# Overview of the calculated volume per atom and maximum atomic spin moment of crystals of three elements

For 11 crystals of three elements, the volume per atom and maximum atomic spin moment were calculated with PBEsol using GPAW, and the results are given in the table.

| crystal | structure | volume per atom (Å³) | max. spin moment of an atom (μB) |
|---|---|---|---|
| Co5IrW2 | Amm2 | 11.819 | 0.51 |
| TiCu2Pd | P4/mmm | 13.460 | 0.52 |
| Co2SiGe | P4/mmm | 11.295 | 0.60 |
| ZrFe6Ge6 | P6/mmm | 13.109 | 1.36 |
| Co7Ag2Sn3 | P3m1 | 13.886 | 1.63 |
| Li2CoSe2 | P-4m2 | 19.191 | 2.02 |
| CoPtF6 | R-3 | 12.240 | 2.60 |
| Hf3CrN4 | Pm-3m | 10.986 | 2.73 |
| FePd2Ir | Heusler | 14.131 | 3.02 |
| TiFeO3 | R3c | 10.167 | 3.54 |
| MnAg2Si | Heusler | 15.470 | 3.69 |

Values of the volume per atom range from 10.167 Å³ for TiFeO3 to 19.191 Å³ for Li2CoSe2. The maximum atomic spin moment and the volume per atom do not appear to be related in any systematic way here.